This table gathers calculated values of elastic constant C33 and volume per atom for 11 crystals of space group P6/mmm. The calculations used SevenNet-0 and were run in SevenNet.

```
crystal   C33 (GPa)  volume per atom (Å³)
RbSrAu10      148.3                22.591
ThNi2H2       201.5                11.434
Zn4CuRu       146.8                13.762
AlB2          318.4                 8.552
FeB2          229.1                 7.184
SrPt6B2       302.1                17.286
InBi2          79.1                31.336
CaLi5          26.1                23.800
SrScCu10      179.0                14.989
BaGa5          53.0                23.271
MoB2          421.9                 8.893
```

The volume per atom is largest for InBi2 (31.336 Å³) and smallest for FeB2 (7.184 Å³). As a general tendency, the volume per atom is smaller in crystals whose elastic constant C33 is higher. SrPt6B2 and ThNi2H2 go against this trend: SrPt6B2 has the higher elastic constant C33 of the two (302.1 GPa against 201.5 GPa), yet its volume per atom is larger (17.286 Å³ against 11.434 Å³). Another counterexample comes from MoB2 and FeB2. Although MoB2 shows the higher elastic constant C33 of the two, at 421.9 GPa against 229.1 GPa, its volume per atom is larger, with 8.893 Å³ for MoB2 and 7.184 Å³ for FeB2. On average, the volume per atom is 10.479 Å³ for the 4 crystals that contain boron and 20.169 Å³ for the others.